## Work function and density of states near the Fermi level of films with (110) faces

Listed are 12 films with (110) faces with their work function and density of states near the Fermi level, as calculated with r2SCAN+SOC in the unnamed code. The calculations use structures relaxed earlier with PBEsol.

```
crystal	crystal structure	film	work function (eV)	DOS within 0.2 eV of the Fermi level (states/eV per atom)
W6Mo(110)	C2/m	4.3 Å	4.6	0.873
TaWMo2(110)	Heusler	4.5 Å	4.5	0.830
LaAg2(110)	Imma	10.0 Å	3.3	0.791
Ta2RuW(110)	P4/mmm	11.2 Å	4.7	0.660
TiAlRu2(110)	Heusler	8.5 Å	4.6	0.626
NbVN2(110)	Cmc2_1	7.9 Å	2.8	0.567
Al4CuW(110)	Cmme	4.5 Å	4.4	0.533
Al2RhOs(110)	Heusler	8.4 Å	4.9	0.491
ZnPdRuPb(110)	P4mm	9.1 Å	4.4	0.491
TiNbSi4(110)	F222	8.3 Å	4.2	0.414
Mo6C5(110)	C2/m	13.2 Å	3.9	0.402
Au(110)	fcc	4.3 Å	5.1	0.327
```

Of the crystals listed, Au(110) has the largest work function (5.1 eV) and NbVN2(110) the smallest work function (2.8 eV). Across the table, work function does not follow density of states near the Fermi level in any evident way.